### Band gaps for a set of crystals that contain germanium

Calculations with PBEsol, carried out in GPAW, yielded the band gaps of the 12 crystals that contain germanium shown in the table. Before the present calculations, all structures had been relaxed using PBE. No calculation is involved in the mean atomic mass, which is given by the formula of each crystal.

```
crystal    structure  band gap (eV)  mean atomic mass (u)
SiGeO4          F222            3.9                    27
ZrSi2GeO8         Pm            1.5                    29
GeO2          P3_221            3.2                    35
Zn2SiGeN4         Pc            2.5                    36
ZrGeO4         I-4m2            2.8                    38
HfGe2SnO8         Cm            1.9                    48
Y2GeS4         I-4m2            1.1                    54
V3Ge           Pm-3n            0.0                    56
TiFe6Ge6      P6/mmm            0.0                    63
NiPdGe        P4/nmm            0.0                    79
SiGe4Sn3        Amm2            0.0                    84
Ge2Sn5C           Pm            0.0                    94
```

The 5 crystals that contain oxygen have a mean band gap of 2.7 eV, against 0.5 eV for the remaining ones. As a rule, crystals whose mean atomic mass is higher have a smaller band gap. An exception is formed by ZrGeO4 and ZrSi2GeO8: ZrGeO4 has the higher mean atomic mass (38 u against 29 u), yet its band gap is larger (2.8 eV against 1.5 eV).

Band gaps calculated with PBEsol are usually smaller than measured ones. Some of these crystals exist only on paper, and calculations of this kind do not reveal whether all of them can be made.